# Results for films with (010) faces, ionisation energy, mean nearest-neighbour distance, surface energy and electron affinity

For 7 films with (010) faces, ionisation energy, mean nearest-neighbour distance, surface energy and electron affinity were computed with PBE, using the unnamed plane-wave code, and are collected below.

\begin{tabular}{lrrrrrr}
\hline
crystal & crystal structure & film & ionisation energy (eV) & mean nearest-neighbour distance (Å) & surface energy (J/m²) & electron affinity (eV) \\
\hline
Zn2Cd3S5(010) & Cm & 8.1 Å & 6.032 & 2.3880 & 0.3 & 4.16 \\
MgCd4Te4S(010) & Cm & 4.6 Å & 5.634 & 2.6592 & 0.2 & 3.50 \\
In5As2P3(010) & Cm & 8.6 Å & 5.098 & 2.5775 & 0.5 & 4.07 \\
LiSbSe2(010) & P2\_1/m & 8.6 Å & 5.074 & 2.6071 & 0.1 & 4.53 \\
Cu2GeSe3(010) & Cc & 17.9 Å & 4.782 & 2.4058 & 0.3 & 4.71 \\
Sb2As2Te3S3(010) & C2/m & 6.0 Å & 4.728 & 2.5106 & 0.3 & 4.70 \\
Lu2YN3(010) & Immm & 4.8 Å & 2.875 & 2.2453 & 1.0 & 2.32 \\
\hline
\end{tabular}

- Crystals with a higher surface energy tend to have a smaller mean nearest-neighbour distance, though not in every case.
- Not every pair follows the tendency. The surface energy of In5As2P3(010) is higher than that of Zn2Cd3S5(010) (0.5 J/m² versus 0.3 J/m²), while its mean nearest-neighbour distance of 2.5775 Å is larger than the 2.3880 Å of Zn2Cd3S5(010).
- Lu2YN3(010) has the highest surface energy of the set, 1.0 J/m², while the lowest surface energy is that of LiSbSe2(010), 0.1 J/m².